The following table covers 7 crystals of two elements and gives their density and volume per atom as calculated with PBE+D3(BJ)+ATM in GPAW.

```
crystal             density (g/cm³)  volume per atom (Å³)
NdN (rock salt)                 8.4                 15.68
TiSi2 (P6/mmm)                  4.2                 13.63
WS2 (P6_3/mmc)                  7.8                 17.60
TiSe (CsCl type)                6.7                 15.74
LiO (CsCl type)                 2.5                  7.57
HgTe (zinc blende)              7.7                 35.19
NaCl (CsCl type)                2.4                 20.34
```

The table shows no clear relation between the density and the volume per atom. Density is the ratio of mean atomic mass to volume per atom. In units of u and Å³, this ratio times 1.6605 gives the density in g/cm³. HgTe tops the table in volume per atom with 35.19 Å³. LiO sits at the bottom with 7.57 Å³.